**Crystals that contain oxygen and their volume per atom and net spin moment per atom**

This update covers 8 crystals that contain oxygen, with the volume per atom and net spin moment per atom of each calculated with PBE+U in VASP. Keep in mind that these results say nothing about whether every crystal here can actually be made. Some exist only on paper.

```
crystal	volume per atom (Å³)	net moment per atom (μB)
MgVB3O7 (Cmme)	8.85	0.00
CaNi2SnO6 (Amm2)	11.07	0.20
LiLaMnO4 (P4/nmm)	12.01	0.43
CaMnCrO4 (Pmn2_1)	12.44	0.00
VSnOF5 (C2/m)	13.82	0.12
Ba2NiTeO6 (R-3m)	14.36	0.00
KVNiO4 (R-3)	15.52	0.00
KCrAlO4 (Imm2)	16.96	0.29
```

Averaged over the 3 crystals that contain vanadium, the net spin moment per atom is 0.04 μB. The other crystals average 0.18 μB. Across these crystals, the net spin moment per atom does not follow the volume per atom in any obvious direction.